## Results for crystals that contain molybdenum: densities of states near the Fermi level

For 12 crystals that contain molybdenum, the densities of states near the Fermi level were calculated with PBEsol in FLEUR. The results are given below. All structures had previously been relaxed with r2SCAN. The mean atomic mass is computed from the formula and is not an output of the calculations.

| crystal | mean atomic mass (u) | DOS within 0.2 eV of the Fermi level (states/eV per atom) |
|---|---|---|
| Zr3MoSi2 (Fmm2) | 71 | 0.652 |
| Pt2Mo (Immm) | 162 | 0.629 |
| MoSn (P2_13) | 107 | 0.970 |
| ZrMoN2 (P-3m1) | 54 | 0.375 |
| Nb3Mo3C4 (P4mm) | 61 | 0.482 |
| Hf2Mo2CN3 (R-3m) | 75 | 0.450 |
| Ru3Mo (P6_3/mmc) | 100 | 1.006 |
| NbCo6Mo (P4/mmm) | 68 | 0.984 |
| W4MoAs4C (P3m1) | 114 | 0.452 |
| HfMo2N3 (P-3m1) | 69 | 0.510 |
| TiTa3Mo4 (Cmm2) | 122 | 0.942 |
| Cr2Mo2C3 (C2/m) | 47 | 0.680 |

Knowing the mean atomic mass of a crystal here says little about its density of states near the Fermi level.